**Volume per atom, Poisson's ratio and density for a set of crystals of two elements**

Listed are 17 crystals of two elements together with their volume per atom, Poisson's ratio and density. The values were calculated in VASP with revTPSS.

| crystal | volume per atom (Å³) | Poisson's ratio | density (g/cm³) |
|---|---|---|---|
| InN (rock salt) | 12.8 | 0.25 | 8.364 |
| GaNi (CsCl type) | 11.8 | 0.37 | 9.068 |
| Ge3As4 (P-43m) | 23.2 | 0.26 | 5.296 |
| HfN (rock salt) | 11.5 | 0.26 | 13.931 |
| InAs (rock salt) | 22.7 | 0.33 | 6.939 |
| RbF (rock salt) | 23.0 | 0.29 | 3.766 |
| ScBi (rock salt) | 26.6 | 0.28 | 7.915 |
| Sn3As4 (P-43m) | 27.5 | 0.27 | 5.654 |
| ScSb (rock salt) | 24.9 | 0.27 | 5.559 |
| CuI (zinc blende) | 26.9 | 0.36 | 5.879 |
| NbMo (CsCl type) | 16.5 | 0.32 | 9.521 |
| BeNi (CsCl type) | 8.6 | 0.27 | 6.532 |
| CuCl (zinc blende) | 19.2 | 0.45 | 4.271 |
| ZrN (rock salt) | 12.0 | 0.25 | 7.263 |
| PbS (rock salt) | 26.3 | 0.28 | 7.563 |
| PbTe (rock salt) | 34.2 | 0.25 | 8.138 |
| InAs (zinc blende) | 28.7 | 0.30 | 5.498 |

Comparing the density with the Poisson's ratio across the table reveals no evident trend. Of the crystals listed, 3 contain nitrogen. Their Poisson's ratio averages 0.25, while the remaining crystals average 0.31.